**Computed change in volume per atom, substitution energy and distance to the site's neighbours for bromine-doped crystals**

All change in volume per atom, substitution energy and distance to the site's neighbours values for the 9 bromine-doped crystals below were calculated in MACE at the MACE-MPA-0+D3(BJ) level.

| crystal | crystal structure | defect | change in volume (%) | substitution energy (eV) | mean distance to neighbours (Å) |
|---|---|---|---|---|---|
| WMoSe2S2 | P-6m2 | Br-doped, cell of 24 atoms | 1.880 | 0.90 | 2.59 |
| WSeS | P6_3mc | Br-doped, cell of 24 atoms | 0.372 | 0.55 | 2.59 |
| Al2SeS | R3m | Br-doped, cell of 32 atoms | 0.766 | 0.53 | 2.61 |
| WSnSeS3 | P3m1 | Br-doped, cell of 24 atoms | 1.183 | 0.43 | 2.74 |
| WSe2 | P6_3/mmc | Br-doped, cell of 24 atoms | 1.609 | 0.36 | 2.58 |
| Pt2Sn3S10 | C2/m | Br-doped, cell of 45 atoms | 1.855 | -0.19 | 2.84 |
| Hf4TeSe7 | Pm | Br-doped, cell of 24 atoms | 0.828 | -0.25 | 2.79 |
| MnCdTe2 | Cm | Br-doped, cell of 32 atoms | -0.259 | -0.34 | 2.91 |
| BiSbTe2Se | R3m | Br-doped, cell of 30 atoms | 0.400 | -0.70 | 3.07 |

The distance to the site's neighbours and the substitution energy tend to move in opposite directions: where the distance to the site's neighbours is larger, the substitution energy is mostly lower. The tendency does not hold for every pair. Br-doped Al2SeS has the larger distance to the site's neighbours (2.61 Å against 2.58 Å for Br-doped WSe2), yet its substitution energy of 0.53 eV is higher than that of Br-doped WSe2, at 0.36 eV. Each defect is taken as neutral, and its energy is referred to the pure elements as the source and sink of atoms.